Maximum shift of a host atom and outward shift of the neighbours for a set of silicon vacancies

Calculated maximum shift of a host atom and outward shift of the neighbours are given for 7 silicon vacancies. The calculations used PBEsol and were run in GPAW 26.7.0.

| crystal | crystal structure | defect | max. shift of a host atom (Å) | mean outward shift of neighbours (Å) |
|---|---|---|---|---|
| Si3Ge2 | Imm2 | Si vacancy (site 5 of 6), cell of 29 atoms | 0.25 | -0.2 |
| Si5Ge | I-4m2 | Si vacancy (site 3 of 3), cell of 29 atoms | 0.44 | -0.3 |
| Si3GeO8 | Pmmm | Si vacancy (site 2 of 3), cell of 35 atoms | 0.13 | 0.1 |
| SiGe5 | Imm2 | Si vacancy, +1% biaxial strain in the (001) plane, cell of 29 atoms | 0.38 | -0.4 |
| Si2Ge3 | R3m | Si vacancy (site 3 of 4), cell of 29 atoms | 1.92 | -0.5 |
| SiGe4 | Imm2 | Si vacancy, cell of 29 atoms | 1.79 | -0.5 |
| Si2Ge | I-4m2 | Si vacancy (next to 4 Si), cell of 29 atoms | 0.41 | -0.4 |

Crystals with a larger outward shift of the neighbours tend to have a smaller maximum shift of a host atom, though not in every case. The tendency does not hold for the Si vacancy in Si5Ge compared with the Si vacancy in SiGe5. With a larger outward shift of the neighbours (-0.3 Å, against -0.4 Å for the Si vacancy in SiGe5), the Si vacancy in Si5Ge has a larger maximum shift of a host atom, 0.44 Å against 0.38 Å. Of the crystals listed, the Si vacancy in Si2Ge3 has the largest maximum shift of a host atom, at 1.92 Å, and the Si vacancy in Si3GeO8 the smallest, at 0.13 Å.